Computed Young's modulus, bulk modulus and Debye temperature for crystals that contain cadmium

This table gives calculated Young's modulus, bulk modulus and Debye temperature for 16 crystals that contain cadmium. The calculations used PET-OMat-S and were run in UPET. No calculation is involved in the mean atomic mass, which is obtained from the formula of each crystal.

| crystal | structure | Young's modulus (GPa) | bulk modulus (GPa) | mean atomic mass (u) | elastic Debye temperature (K) |
|---|---|---|---|---|---|
| ZnCdCo2O4 | Cm | 79.0 | 116 | 45 | 320 |
| Mg4CdSe3S2 | I-4m2 | 45.2 | 48 | 51 | 256 |
| ZnCdO2 | P-4m2 | 82.1 | 108 | 52 | 307 |
| Cd3CoS4 | Amm2 | 56.6 | 57 | 66 | 250 |
| MgZn3CdSe5 | Imm2 | 57.3 | 51 | 73 | 243 |
| ZnCdHgS3 | Cm | 57.1 | 56 | 79 | 229 |
| Cd12Te2SeS9 | P31m | 43.1 | 48 | 82 | 200 |
| Cd4TeSeS2 | Cm | 40.9 | 45 | 90 | 187 |
| Zn2Cd2Te2SeS | Pm | 48.9 | 44 | 90 | 205 |
| Cd12TeSe9S2 | Cm | 41.5 | 45 | 94 | 185 |
| Mg2Zn2Cd4Te5Se3 | Pm | 40.8 | 39 | 94 | 186 |
| Cd3HgSe2S2 | Pm | 41.8 | 48 | 95 | 183 |
| CdAg2SnSe4 | Ama2 | 26.0 | 40 | 95 | 144 |
| CdAg2SnSe4 | Aem2 | 32.2 | 40 | 95 | 161 |
| MgCdTe2 | P3m1 | 34.0 | 35 | 98 | 169 |
| ZnCdCu4Pb2Te8 | Amm2 | 36.6 | 42 | 117 | 157 |

Crystals with a higher Debye temperature generally have a higher Young's modulus as well. Against this tendency, the Young's modulus of Mg4CdSe3S2 is lower than that of ZnCdHgS3, 45.2 GPa as opposed to 57.1 GPa, even though Mg4CdSe3S2 has the higher Debye temperature of the two (256 K as opposed to 229 K).